Calculations with HF in VASP gave the volume per atom and density of 13 elemental crystals, which are listed here.

```
crystal  structure  volume per atom (Å³)  density (g/cm³)
Nb             bcc                  18.2              8.5
Al            Cmmm                  33.1              1.4
B            Pm-3m                   6.9              2.6
Mg             hcp                  23.8              1.7
Ge           Pm-3m                  20.9              5.8
Ta             bcc                  18.9             15.9
Hf             fcc                  24.2             12.2
Si          P6/mmm                  15.8              3.0
Bi             bcc                  32.7             10.6
Ge         diamond                  23.6              5.1
Pd             bcc                  16.1             11.0
Si         diamond                  20.7              2.3
Nb             fcc                  19.4              8.0
```

- At 15.9 g/cm³, the density of Ta is the highest in the set. That of Al, 1.4 g/cm³, is the lowest.
- The density varies without clear dependence on the volume per atom in this table.
- Density equals the mean atomic mass divided by the volume per atom. With the mass in u and the volume in Å³, multiplying by 1.6605 gives the density in g/cm³.
- The volume per atom of Si (P6/mmm) (15.8 Å³) is close to that of Pd (16.1 Å³), whereas the density differs markedly, at 3.0 g/cm³ and 11.0 g/cm³.